## Calculated maximum atomic spin moment and defect formation energy of point defects in crystals that contain tin

The following table gives the maximum atomic spin moment and defect formation energy of 11 point defects in crystals that contain tin. Every value in it was calculated with PBEsol in GPAW 26.7.0.

```json
[
  {"crystal": "SnSiO4", "crystal structure": "Cmmm", "defect": "Si vacancy, +2% biaxial strain in the (001) plane, cell of 23 atoms", "max. spin moment of an atom (μB)": 0.36, "defect formation energy (eV)": 13.494},
  {"crystal": "SrSnO3", "crystal structure": "Imma", "defect": "Sn vacancy, cell of 29 atoms", "max. spin moment of an atom (μB)": 0.32, "defect formation energy (eV)": 11.319},
  {"crystal": "Si4SnC5", "crystal structure": "Cm", "defect": "Si vacancy (site 4 of 4), cell of 29 atoms", "max. spin moment of an atom (μB)": 0.21, "defect formation energy (eV)": 8.196},
  {"crystal": "Sn3N4", "crystal structure": "Fd-3m", "defect": "Sn vacancy (6-fold site), cell of 27 atoms", "max. spin moment of an atom (μB)": 0.22, "defect formation energy (eV)": 8.079},
  {"crystal": "MgZnSn2O6", "crystal structure": "R3", "defect": "Zn vacancy, cell of 39 atoms", "max. spin moment of an atom (μB)": 0.15, "defect formation energy (eV)": 6.417},
  {"crystal": "Zn4SiSnO8", "crystal structure": "I-4", "defect": "Zn vacancy, cell of 27 atoms", "max. spin moment of an atom (μB)": 0.19, "defect formation energy (eV)": 6.255},
  {"crystal": "ZnCdSnO4", "crystal structure": "Imma", "defect": "Cd-on-Sn antisite, cell of 28 atoms", "max. spin moment of an atom (μB)": 0.19, "defect formation energy (eV)": 4.399},
  {"crystal": "Co3Sn2S2", "crystal structure": "R-3m", "defect": "S vacancy, cell of 27 atoms", "max. spin moment of an atom (μB)": 0.71, "defect formation energy (eV)": 2.615},
  {"crystal": "SnS2", "crystal structure": "–", "defect": "Sn-on-S antisite, sheet, cell of 36 atoms", "max. spin moment of an atom (μB)": 0.15, "defect formation energy (eV)": 2.029},
  {"crystal": "Si3Ge2SnN8", "crystal structure": "C2", "defect": "N vacancy (site 3 of 4), cell of 27 atoms", "max. spin moment of an atom (μB)": 0.12, "defect formation energy (eV)": 1.885},
  {"crystal": "SnPbTeS", "crystal structure": "R3m", "defect": "Pb-on-Te antisite, cell of 28 atoms", "max. spin moment of an atom (μB)": 0.00, "defect formation energy (eV)": 1.679}
]
```

Of the crystals in the table, the S vacancy in Co3Sn2S2 has the largest maximum atomic spin moment (0.71 μB) and the Pb-on-Te antisite in SnPbTeS the smallest (0.00 μB). Broadly, I see defect formation energy and maximum atomic spin moment rising and falling together here, in the sense that a higher defect formation energy tends to come with a larger maximum atomic spin moment. Compare the Si vacancy in Si4SnC5 and the S vacancy in Co3Sn2S2. The defect formation energy is 8.196 eV for the Si vacancy in Si4SnC5 and 2.615 eV for the S vacancy in Co3Sn2S2, the maximum atomic spin moment 0.21 μB and 0.71 μB. Here the crystal with the higher defect formation energy has the smaller maximum atomic spin moment, contrary to the trend.

For the defect energies, atoms are exchanged with the pure elements, and the defects are neutral.